Listed below are the density of states near the Fermi level and volume per atom of 13 crystals of space group C2/m that contain molybdenum, as calculated using PBE and the Quantum ESPRESSO code.

| crystal | DOS within 0.2 eV of the Fermi level (states/eV per atom) | volume per atom (Å³) |
|---|---|---|
| WMoSi4 | 0.1 | 13.61 |
| W2MoSi6 | 0.1 | 13.63 |
| MoP2 | 0.2 | 14.71 |
| ZrHf2MoC4 | 0.4 | 12.02 |
| MoAs2 | 0.4 | 17.24 |
| ZrTi2Mo2N5 | 0.5 | 10.41 |
| W2Mo | 0.5 | 16.00 |
| Ta2WMo2 | 0.5 | 16.67 |
| Nb3Mo4 | 0.5 | 16.67 |
| WMo4 | 0.6 | 15.82 |
| WMo6 | 0.6 | 15.85 |
| Ni4ReMo | 0.7 | 12.21 |
| Ni2WMo2 | 0.7 | 13.92 |

The volume per atom and the density of states near the Fermi level appear to be unrelated in this table. Of all entries, MoAs2 shows the largest volume per atom, 17.24 Å³, and ZrTi2Mo2N5 the smallest, 10.41 Å³.